The rows hold 6 crystals of four elements. Their band gap and effective electron mass are calculated values, obtained with RPBE+U in VASP. All crystal structures had been relaxed with PBEsol before these calculations. The mean atomic mass was not computed. It is read off the chemical formula.

| crystal | structure | band gap (eV) | mean atomic mass (u) | electron mass (mₑ) |
|---|---|---|---|---|
| HfFe2MoSb2 | R3m | 0.538 | 105 | 0.43 |
| BaSrZr2O6 | P4/mmm | 3.339 | 50 | 0.50 |
| RbTiCuN2 | P-4m2 | 1.172 | 45 | 0.77 |
| BaSrTi2O6 | P4/mmm | 2.221 | 42 | 0.63 |
| KTiCuN2 | P-4m2 | 1.287 | 36 | 0.89 |
| NaTiCuN2 | P-4m2 | 1.319 | 32 | 0.91 |

Effective electron mass and mean atomic mass run in opposite directions, as a rule. A larger effective electron mass mostly comes with a lower mean atomic mass. Exceptions exist. Take RbTiCuN2: its effective electron mass, 0.77 mₑ, is larger than that of BaSrTi2O6, 0.63 mₑ. Yet its mean atomic mass, 45 u, is higher than that of BaSrTi2O6, 42 u. Of the crystals, 3 contain copper. Their mean effective electron mass is 0.86 mₑ, against 0.52 mₑ for the others. Replacing one element by the next in its group gives NaTiCuN2 0.91 mₑ, KTiCuN2 0.89 mₑ, RbTiCuN2 0.77 mₑ. The effective electron mass decreases each time.